# Longitudinal speed of sound, minimum optical phonon frequency and volume per atom of crystals of four elements

For 14 crystals of four elements, the longitudinal speed of sound, minimum optical phonon frequency and volume per atom below were calculated with PET-OMAD-S using UPET.

| crystal | longitudinal speed of sound (km/s) | min. optical phonon at Γ (cm⁻¹) | volume per atom (Å³) |
|---|---|---|---|
| AlGa2In3Sb6 (C222) | 3.699 | 44.4 | 31.585 |
| Mg4Te2SeS (R3m) | 4.182 | 29.6 | 28.563 |
| Zn2CdTeSe2 (P3m1) | 3.779 | 33.1 | 26.103 |
| CdSnPbSe3 (P3m1) | 3.427 | 51.6 | 25.602 |
| AlGaIn4P6 (P3m1) | 5.126 | 35.6 | 23.671 |
| Ca2ZrSnS6 (P2_1/c) | 5.360 | 31.9 | 21.587 |
| InCuAu2Bi (P3m1) | 2.836 | 47.8 | 20.432 |
| ZrHfTi2S8 (C2/m) | 4.444 | 68.5 | 20.404 |
| Al4Ga4P7N (Cm) | 6.573 | 63.5 | 18.955 |
| WMoSi2Ge2 (P4mm) | 6.415 | 130.8 | 14.083 |
| Al5GaAs2N4 (P3m1) | 6.793 | 48.1 | 13.956 |
| Si4GeSn2C5 (Cm) | 7.573 | 104.9 | 13.486 |
| ZrHf2TiN4 (P2/m) | 6.447 | 122.0 | 11.016 |
| Sc6AlGaN8 (C2) | 9.199 | 135.5 | 10.607 |

The volume per atom mostly falls as the minimum optical phonon frequency rises, being smaller in crystals whose minimum optical phonon frequency is higher. AlGa2In3Sb6 and Ca2ZrSnS6 run against the tendency. AlGa2In3Sb6 has the higher minimum optical phonon frequency, 44.4 cm⁻¹ against 31.9 cm⁻¹, yet the larger volume per atom, 31.585 Å³ against 21.587 Å³. The 3 crystals that contain selenium have a mean minimum optical phonon frequency of 38.1 cm⁻¹, the others one of 75.7 cm⁻¹. The highest minimum optical phonon frequency belongs to Sc6AlGaN8 (135.5 cm⁻¹), the lowest minimum optical phonon frequency to Mg4Te2SeS (29.6 cm⁻¹).